Calculated minimum direct gaps of crystals of space group C2/m

We calculated the minimum direct gaps of 8 crystals of space group C2/m with HSE06, using VASP 6.6.1, and the results are listed below. All structures used here were first relaxed with PBE. The mean atomic mass column is not computed by the method. It is fixed by the formula of each crystal.

| crystal | minimum direct gap (eV) | mean atomic mass (u) |
|---|---|---|
| Bi4PBrO4 | 1.0 | 101 |
| CsAuBr3 | 1.1 | 114 |
| Cs2LaYZn2Te6 | 2.3 | 116 |
| SiGe4SnN8 | 2.5 | 39 |
| KPS3 | 2.9 | 33 |
| LiPS3 | 3.2 | 27 |
| NaPS3 | 3.2 | 30 |
| ScGaO3 | 5.1 | 33 |

On the whole, a larger minimum direct gap goes with a lower mean atomic mass in this table. Expect some exceptions. An example that breaks the pattern: Cs2LaYZn2Te6 (minimum direct gap 2.3 eV, mean atomic mass 116 u) and Bi4PBrO4 (minimum direct gap 1.0 eV, mean atomic mass 101 u). Although the minimum direct gap of Cs2LaYZn2Te6 is larger, its mean atomic mass is higher. ScGaO3 comes out on top in minimum direct gap, at 5.1 eV, while Bi4PBrO4 sits at the bottom with 1.0 eV.